### Table of change in volume per atom and distance to the site's neighbours, point defects in crystals that contain yttrium

12 point defects in crystals that contain yttrium are listed below with their change in volume per atom and distance to the site's neighbours. All values were calculated with r2SCAN in VASP.

| crystal | crystal structure | defect | change in volume (%) | mean distance to neighbours (Å) |
|---|---|---|---|---|
| YRh2 | cubic Laves | 12.5% La | 0.889 | 3.1810 |
| YIr2Si2 | P4/nmm | Zr-doped, cell of 30 atoms | -0.849 | 3.1446 |
| YB6 | Pm-3m | Ca-doped, cell of 28 atoms | 0.660 | 3.0118 |
| Y3Pd4 | R-3 | Ni-doped, cell of 28 atoms | -0.568 | 2.8829 |
| YHSe | P-6m2 | N-doped, cell of 24 atoms | -3.595 | 2.8568 |
| LaY3Se4 | Pm-3m | Zr-doped, cell of 32 atoms | -2.335 | 2.7921 |
| YTlS2 | R-3m | 25% Sn | -0.583 | 2.7200 |
| Y3Sc4N7 | R3m | 14.3% C | 1.699 | 2.4340 |
| YScN2 | C2/m | 8.33% C | 1.034 | 2.3888 |
| YTaO4 | C2/c | Mg-doped, cell of 24 atoms | -1.778 | 2.3569 |
| YSc2AlN4 | Cm | O-doped, cell of 32 atoms | -0.662 | 2.3155 |
| YAlO3 | R32 | 12.5% Ti | -2.057 | 2.0768 |

The largest change in volume per atom belongs to Y3Sc4N7 with 14.3% C, at 1.699 %. The smallest change in volume per atom belongs to N-doped YHSe, at -3.595 %. Across these crystals, the distance to the site's neighbours does not follow the change in volume per atom in any clear way. Averaged over the 3 crystals that contain scandium, the change in volume per atom is 0.690 %. Averaged over the others, it is -1.135 %.